Computed band gap, formation energy and effective electron mass for crystals that contain potassium

We calculated the band gap, formation energy and effective electron mass of 13 crystals that contain potassium with PBE, using VASP, and collected the results in the table. The mean atomic mass column needs no calculation of the crystal. The formula fixes it.

| crystal | band gap (eV) | formation energy (eV/atom) | mean atomic mass (u) | electron mass (mₑ) |
|---|---|---|---|---|
| K2TaSbO6 (P4/mmm) | 0.3 | -2.0919 | 47.69 | 0.21 |
| RbKPd3Te4 (Fdd2) | 0.4 | -0.6368 | 106.03 | 0.52 |
| K5Sr2Sb3 (I4/mmm) | 0.5 | -0.6131 | 73.60 | 0.15 |
| KAgBr2 (P4/mmm) | 0.8 | -0.9404 | 76.69 | 0.26 |
| K2CuBr2Cl (P3m1) | 1.3 | -1.2364 | 56.17 | 0.38 |
| RbK3SeS4 (R3m) | 1.3 | -0.6764 | 45.55 | 1.98 |
| K2Ca2SbAs (P4mm) | 1.4 | -0.8214 | 59.17 | 0.23 |
| K2La2Sn3O10 (I4/mmm) | 1.5 | -2.1469 | 51.30 | 0.32 |
| K2CaZrO4 (F-43m) | 1.5 | -2.3008 | 34.19 | 0.53 |
| K2TaAsO6 (Fm-3m) | 1.7 | -1.9477 | 43.01 | 0.35 |
| K2NiF6 (Fm-3m) | 1.7 | -2.2190 | 27.88 | 2.85 |
| KLaO2 (R-3m) | 3.9 | -2.6734 | 52.50 | 0.88 |
| K2SiF6 (Fm-3m) | 7.2 | -3.1395 | 24.47 | 0.58 |

The largest band gap in the table belongs to K2SiF6 (7.2 eV), the smallest to K2TaSbO6 (0.3 eV). There is a clear tendency in the table. Crystals whose band gap is larger usually have a formation energy that is lower. An exception is RbK3SeS4: its band gap is larger than that of K2TaSbO6 (1.3 eV against 0.3 eV), yet its formation energy is higher (-0.6764 eV/atom against -2.0919 eV/atom).

Band gaps calculated with PBE are usually smaller than measured ones. Some of these crystals exist only on paper, and calculations like these do not show which of them can be made.